The maximum gap near the Fermi level and maximum atomic spin moment given below were computed for 12 niobium-doped crystals at the r2SCAN level, with VASP used for all runs.

| crystal | crystal structure | defect | max. gap near the Fermi level (eV) | max. spin moment of an atom (μB) |
|---|---|---|---|---|
| TiNiO3 | R-3 | Nb-doped, cell of 40 atoms | 2.022 | 1.6 |
| MgWO4 | P2/c | Nb-doped, cell of 24 atoms | 3.241 | 0.4 |
| Ni2SiO4 | spinel | Nb-doped, cell of 28 atoms | 1.977 | 1.6 |
| ZnTe | zinc blende | Nb-doped, cell of 32 atoms | 1.075 | 1.9 |
| Na2WO4 | spinel | Nb-doped, cell of 28 atoms | 5.149 | 0.2 |
| ZrTiO4 | C2/m | Nb-doped, cell of 36 atoms | 3.679 | 0.3 |
| BaWO4 | I4_1/a | Nb-doped, cell of 24 atoms | 4.749 | 0.2 |
| ZnS | P6_3mc | Nb-doped, cell of 32 atoms | 1.489 | 1.8 |
| CaF2 | fluorite | Nb-doped, cell of 24 atoms | 6.273 | 0.8 |
| ZrO2 | P4_2/nmc | Nb-doped, cell of 24 atoms | 3.339 | 0.8 |
| SiC | P6_3mc | Nb-doped, cell of 32 atoms | 2.040 | 0.6 |
| K3NaSe2O8 | P-3m1 | Nb-doped, cell of 42 atoms | 4.433 | 0.5 |

Of all entries, Nb-doped CaF2 has the largest maximum gap near the Fermi level, at 6.273 eV, while Nb-doped ZnTe has the smallest maximum gap near the Fermi level, at 1.075 eV. Maximum atomic spin moment and maximum gap near the Fermi level run roughly against each other: the crystals with a larger maximum atomic spin moment mostly have a smaller maximum gap near the Fermi level. A counterexample is given by Nb-doped CaF2 and Nb-doped ZrTiO4. Although Nb-doped CaF2 has the larger maximum atomic spin moment (0.8 μB against 0.3 μB), a larger maximum gap near the Fermi level is obtained for it (6.273 eV against 3.679 eV). Averaged over the 3 crystals that contain tungsten, the maximum gap near the Fermi level comes to 4.380 eV, while the other crystals give a mean of 2.925 eV.